The unnamed code was used with r2SCAN to calculate the volume per atom, density and band gap of 8 crystals with the cubic perovskite structure that contain oxygen. The table gives the results. The column of mean atomic mass is not output of the calculations. It is taken from the formula.

| crystal | volume per atom (Å³) | density (g/cm³) | mean atomic mass (u) | band gap (eV) |
|---|---|---|---|---|
| SrSiO3 | 9.79 | 5.6 | 32.7 | 3.77 |
| BaSiO3 | 10.89 | 6.5 | 42.7 | 2.26 |
| LiTaO3 | 12.14 | 6.5 | 47.2 | 2.86 |
| NaTaO3 | 12.27 | 6.8 | 50.4 | 2.81 |
| KTaO3 | 12.71 | 7.0 | 53.6 | 2.63 |
| BaTaO3 | 13.70 | 8.9 | 73.3 | 0.00 |
| BaNbO3 | 13.79 | 6.7 | 55.6 | 0.00 |
| BaSnO3 | 14.10 | 7.2 | 60.8 | 1.56 |

Where the mean atomic mass is higher, the density is mostly higher too. Check BaNbO3 and NaTaO3 for yourself. BaNbO3 has the higher mean atomic mass (55.6 u, against 50.4 u for NaTaO3), yet its density (6.7 g/cm³) is lower than that of NaTaO3 (6.8 g/cm³). In density, BaTaO3 leads the table with 8.9 g/cm³. SrSiO3 comes last with 5.6 g/cm³. The density rises steadily down the group: LiTaO3 6.5 g/cm³, NaTaO3 6.8 g/cm³, KTaO3 7.0 g/cm³.